For 12 iron-doped crystals, the maximum atomic spin moment, density of states near the Fermi level and change in volume per atom were calculated with PBE in VASP 6.6.1, and the results are collected in the following table.

| crystal | crystal structure | defect | max. spin moment of an atom (μB) | DOS within 0.4 eV of the Fermi level (states/eV per atom) | change in volume (%) |
|---|---|---|---|---|---|
| Ti3Ir | Pm-3n | Fe-doped, cell of 32 atoms | 0.3 | 1.4 | -0.6 |
| TaRu3 | Cu3Au type | Fe-doped, cell of 32 atoms | 2.0 | 1.1 | -0.4 |
| AlAgRhRu | F-43m | Fe-doped, cell of 32 atoms | 2.9 | 1.1 | -0.1 |
| Ir | fcc | Fe-doped, cell of 27 atoms | 2.4 | 1.0 | -0.7 |
| BaPtSb | P-6m2 | Fe-doped, cell of 24 atoms | 2.7 | 0.6 | 0.1 |
| PtTeSe | P-3m1 | Fe-doped, cell of 24 atoms | 1.0 | 0.4 | -1.0 |
| Cr2CuSe4 | spinel | Fe-doped, cell of 28 atoms | 3.0 | 0.4 | 0.9 |
| TiCrO4 | Cmmm | Fe-doped, cell of 24 atoms | 2.1 | 0.4 | -0.7 |
| Li9Al4 | C2/m | Fe-doped, cell of 26 atoms | 2.7 | 0.4 | -0.8 |
| Cu2Sb | P4/nmm | Fe-doped, cell of 24 atoms | 2.1 | 0.4 | -0.2 |
| CuAu2 | P-3m1 | Fe-doped, cell of 27 atoms | 3.1 | 0.4 | 0.2 |
| TaNbAl6 | P4/mmm | Fe-doped, cell of 32 atoms | 2.7 | 0.3 | -0.3 |

Among the crystals listed, Fe-doped CuAu2 has the largest maximum atomic spin moment, at 3.1 μB, whereas the smallest maximum atomic spin moment, 0.3 μB, belongs to Fe-doped Ti3Ir. As a rule, though not without exceptions, the crystals with the larger maximum atomic spin moments are also those with the larger changes in volume per atom. Comparison of Fe-doped Li9Al4 with Fe-doped TaRu3 shows a departure from this pattern. The maximum atomic spin moment of Fe-doped Li9Al4 is larger (2.7 μB compared with 2.0 μB), whereas its change in volume per atom is smaller (-0.8 % compared with -0.4 %).